The table below lists the effective hole mass and band gap of 14 crystals that contain silicon, calculated with PBEsol in Quantum ESPRESSO. Only the mean atomic mass is taken directly from the formula rather than from the calculations.

```
crystal,structure,mean atomic mass (u),hole mass (mₑ),band gap (eV)
Hf2TiSiO8,I-4m2,47,5.2,3.812
Sc2HfSiO7,Cm,37,3.0,4.573
ScCuSi2O6,C2/c,26,2.8,2.748
TiSi3O8,P-43m,22,2.4,2.740
SiCO4,C222_1,17,2.0,6.468
La2MgSiO6,R-3,43,1.8,4.032
ZrSiN2F2,Fdd2,31,1.7,3.025
ZrSi4GeN8,F-43m,28,1.6,2.874
ZrHfSi2O8,I-4,38,1.4,4.350
TiSi3O8,Immm,22,1.4,1.744
Si2SnN4,P2_1/m,33,1.3,2.193
TiZn4SiO8,F-43m,33,1.2,2.538
SiSe2,P6_222,62,0.8,0.924
Ti2SiPb3O9,P4/mmm,59,0.4,1.167
```

Among the crystals considered, Hf2TiSiO8 has the largest effective hole mass (5.2 mₑ) and Ti2SiPb3O9 the smallest (0.4 mₑ). For most of the crystals, a larger band gap goes together with a larger effective hole mass. An exception is ZrHfSi2O8: its band gap (4.350 eV) is larger than that of TiSi3O8 (P-43m) (2.740 eV), yet its effective hole mass (1.4 mₑ) is smaller than that of TiSi3O8 (P-43m) (2.4 mₑ). The mean effective hole mass is 3.2 mₑ for the 3 crystals that contain hafnium and 1.6 mₑ for the rest of the set.